For this exercise we took 9 crystals that contain silver and calculated their volume per atom and elastic constant C13 with PBEsol, using the unnamed plane-wave code. The results are in the table.

```
crystal,volume per atom (Å³),C13 (GPa)
InAg2Sn (P4/mmm),20.37,66
TaNbAg2O6 (R3),11.98,133
Cu2AgPt (P4mm),13.56,167
TiAg3 (P6_3/mmc),16.65,80
Mg2AlAgS4 (I-42m),21.61,57
In2CuAg (P-3m1),20.13,65
Cs3K2AgSb2 (R-3m),40.05,5
TiCo6AgC2 (P4/mmm),10.37,155
AgSn3 (P-6m2),23.85,49
```

Of all the crystals, Cu2AgPt had the highest elastic constant C13 (167 GPa), while Cs3K2AgSb2 had the lowest (5 GPa). As a rule, a higher elastic constant C13 went along with a smaller volume per atom in this table. The rule was a tendency, and it had exceptions. Not all crystals followed this. Compared with In2CuAg, InAg2Sn had a higher elastic constant C13, 66 GPa against 65 GPa, and still a larger volume per atom, 20.37 Å³ against 20.13 Å³.